### Calculated values of formation energy and shear modulus across crystals that contain aluminium

For 9 crystals that contain aluminium, the table reports the formation energy and shear modulus. All entries come from PET-OMat-S calculations that we run in UPET 0.3.1.

| crystal | structure | formation energy (eV/atom) | shear modulus (GPa) |
|---|---|---|---|
| Al8CoPtRh4Ru2 | I4mm | -0.922 | 99.43 |
| Zr4Al2CN | P-31m | -0.932 | 84.56 |
| Al2NiCu2Rh3 | Fmm2 | -0.306 | 55.26 |
| Al5GaSb5P | Pm | -0.193 | 29.77 |
| TiNbAl6 | C2/m | -0.408 | 85.60 |
| AlGaIn2Sb4 | Pmm2 | -0.115 | 21.72 |
| Ti2AlSb | Pmmm | -0.303 | 37.25 |
| Al2Cu3Ag | P3m1 | -0.032 | 18.87 |
| NbAl6Co | C2/m | -0.272 | 63.06 |

A higher shear modulus mostly goes with a lower formation energy in this set. Al8CoPtRh4Ru2 and Zr4Al2CN illustrate a departure: the shear modulus is 99.43 GPa for Al8CoPtRh4Ru2 and 84.56 GPa for Zr4Al2CN, but the formation energy of Al8CoPtRh4Ru2 (-0.922 eV/atom) is higher than that of Zr4Al2CN (-0.932 eV/atom). The 3 crystals that contain antimony have a mean shear modulus of 29.58 GPa, and the remaining ones a mean shear modulus of 67.80 GPa. Although the shear modulus of Zr4Al2CN (84.56 GPa) is close to that of TiNbAl6 (85.60 GPa), their formation energy differs clearly, at -0.932 eV/atom and -0.408 eV/atom.